Using VASP, we computed the change in volume per atom, maximum atomic spin moment and distance to the site's neighbours of 13 copper-doped crystals at the PBEsol level. The results are listed in the table.

| crystal | crystal structure | defect | change in volume (%) | max. spin moment of an atom (μB) | mean distance to neighbours (Å) |
|---|---|---|---|---|---|
| GaNi6Si | P4/mmm | Cu-doped, cell of 32 atoms | 0.29 | 0.1 | 2.512 |
| MgCdSeS | P3m1 | Cu-doped, cell of 36 atoms | -1.24 | 0.3 | 2.376 |
| ZrO2 | P4_2/nmc | Cu-doped, cell of 24 atoms | -0.85 | 0.3 | 1.913 |
| Co2Mo | cubic Laves | Cu-doped, cell of 24 atoms | 0.39 | 0.3 | 2.331 |
| Cd2SnO4 | Pbam | Cu-doped, cell of 28 atoms | -1.15 | 0.5 | 2.232 |
| Zn3SO6 | R3 | Cu-doped, cell of 40 atoms | -0.07 | 0.5 | 2.102 |
| ZnO | wurtzite | Cu-doped, cell of 36 atoms | -0.18 | 0.6 | 1.981 |
| ZnSnO3 | R3c | Cu-doped, cell of 40 atoms | -0.15 | 0.6 | 2.030 |
| ZnGeO3 | R-3 | Cu-doped, cell of 40 atoms | -0.18 | 0.6 | 2.015 |
| FeW3 | Fm-3m | Cu-doped, cell of 32 atoms | -1.04 | 1.9 | 2.635 |
| MnFe2Si | Heusler | Cu-doped, cell of 32 atoms | -0.20 | 2.5 | 2.428 |
| MnS | R-3m | Cu-doped, cell of 28 atoms | -1.45 | 4.0 | 2.469 |
| GdMgNi4 | F-43m | Cu-doped, cell of 24 atoms | 0.50 | 6.8 | 2.462 |

The change in volume per atom and the maximum atomic spin moment vary largely independently of one another in the present data. The largest change in volume per atom in the table belongs to Cu-doped GdMgNi4 (0.50 %) and the smallest change in volume per atom to Cu-doped MnS (-1.45 %). For the 3 crystals that contain sulfur, we obtain a mean change in volume per atom of -0.92 %, while the rest average -0.26 %.